# Calculated Poisson's ratio, shear modulus and density of states near the Fermi level of crystals that contain nitrogen

For 8 crystals that contain nitrogen, the Poisson's ratio, shear modulus and density of states near the Fermi level were calculated with r2SCAN, using the unnamed code, and the results are collected in the table.

| crystal | Poisson's ratio | shear modulus (GPa) | DOS within 0.2 eV of the Fermi level (states/eV per atom) |
|---|---|---|---|
| MoN (WC type) | 0.2922 | 178.5 | 0.53 |
| TiWN (I4_1md) | 0.2905 | 135.1 | 0.49 |
| HfVN2 (Pmmn) | 0.2713 | 157.5 | 0.44 |
| TaMoN2 (Pmm2) | 0.2666 | 198.7 | 0.38 |
| Zr2HfNbN4 (P-6m2) | 0.2569 | 161.7 | 0.35 |
| Ta2VN3 (P-62m) | 0.2544 | 190.8 | 0.18 |
| HfTaNb2N4 (P-6m2) | 0.2423 | 200.6 | 0.19 |
| Zr3CN2 (I4/mmm) | 0.2171 | 175.5 | 0.26 |

No crystal here exceeds MoN in Poisson's ratio, which reaches 0.2922, and none falls below Zr3CN2, which comes to 0.2171. As a rule, where the Poisson's ratio is higher, the density of states near the Fermi level is higher too. The tendency does not hold for Ta2VN3 compared with Zr3CN2. With 0.2544 its Poisson's ratio is higher than the 0.2171 of Zr3CN2, while its density of states near the Fermi level of 0.18 states/eV per atom is lower than 0.26 states/eV per atom. Close agreement in Poisson's ratio between Zr2HfNbN4 and Ta2VN3, at 0.2569 and 0.2544, is not matched in density of states near the Fermi level, which comes to 0.35 states/eV per atom and 0.18 states/eV per atom respectively.